# Films with (11-20) faces that contain selenium, calculated surface energy, minimum direct gap and electron affinity

Calculations with r2SCAN in VASP were performed for 13 films with (11-20) faces that contain selenium, and the resulting surface energy, minimum direct gap and electron affinity are collected in the table below.

```
crystal             crystal structure    film  surface energy (J/m²)  minimum direct gap (eV)  electron affinity (eV)
MgCd2Te2Se(11-20)                P3m1   4.5 Å                   0.27                     2.75                   3.182
MgZnSe2(11-20)                   P3m1  10.4 Å                   0.42                     2.86                   3.363
Cd2SeS(11-20)                    R-3m   3.9 Å                   0.46                     1.33                   4.194
Zn2TeSe(11-20)                   P3m1   6.3 Å                   0.30                     2.59                   3.322
Tl3AsSe3(11-20)                   R3m  14.7 Å                   0.24                     1.33                   3.474
Cd2HgTe2Se(11-20)                P3m1   6.8 Å                   0.25                     1.37                   4.128
Hg2TeSe(11-20)                    R3m   6.9 Å                   0.17                     0.91                   4.375
MgSnPbSe3(11-20)                 P3m1   4.1 Å                   0.16                     2.39                   3.014
Zn2SeS(11-20)                    P3m1   3.9 Å                   0.35                     3.45                   2.948
CdHgSeS(11-20)                    R3m   4.2 Å                   0.24                     1.84                   4.018
Cd2Hg2Te3Se(11-20)                R3m   9.3 Å                   0.19                     1.24                   4.179
Zn3SeS2(11-20)                   P3m1   3.9 Å                   0.39                     3.21                   3.030
LaSeF(11-20)                 P6_3/mmc   8.4 Å                   0.80                     2.47                   2.731
```

For most entries, a larger minimum direct gap is accompanied by a smaller electron affinity. MgZnSe2(11-20) and MgSnPbSe3(11-20) run against this tendency. Although MgZnSe2(11-20) has the larger minimum direct gap (2.86 eV, compared with 2.39 eV for MgSnPbSe3(11-20)), its electron affinity of 3.363 eV is larger than the 3.014 eV of MgSnPbSe3(11-20).